Band gap, density and mean nearest-neighbour distance for a set of crystals of space group Immm that contain germanium

Below are the band gap, density and mean nearest-neighbour distance of 9 crystals of space group Immm that contain germanium. They come from PBEsol calculations in Quantum ESPRESSO 7.5. Band gaps calculated with PBEsol tend to be too small.

| crystal | band gap (eV) | density (g/cm³) | mean nearest-neighbour distance (Å) |
|---|---|---|---|
| PtGe2Te3 | 0.00 | 8.54 | 2.8041 |
| TiGe2 | 0.00 | 6.82 | 2.7282 |
| Zr2GeSnO8 | 1.79 | 5.88 | 1.9782 |
| HfTiGe2O8 | 1.50 | 6.61 | 1.9286 |
| Ge3PbO8 | 0.45 | 7.24 | 1.9159 |
| Ge3SnO8 | 1.22 | 6.34 | 1.9056 |
| SiGe3O8 | 2.28 | 5.73 | 1.8311 |
| HfSi2GeO8 | 2.46 | 6.38 | 1.8291 |
| TiSi2GeO8 | 1.62 | 4.75 | 1.8159 |

The density largely follows the mean nearest-neighbour distance. Crystals with a larger mean nearest-neighbour distance mostly show a higher density. An exception is Zr2GeSnO8. Its mean nearest-neighbour distance of 1.9782 Å is larger than the 1.9159 Å of Ge3PbO8. Its density of 5.88 g/cm³ is lower than the 7.24 g/cm³ of Ge3PbO8.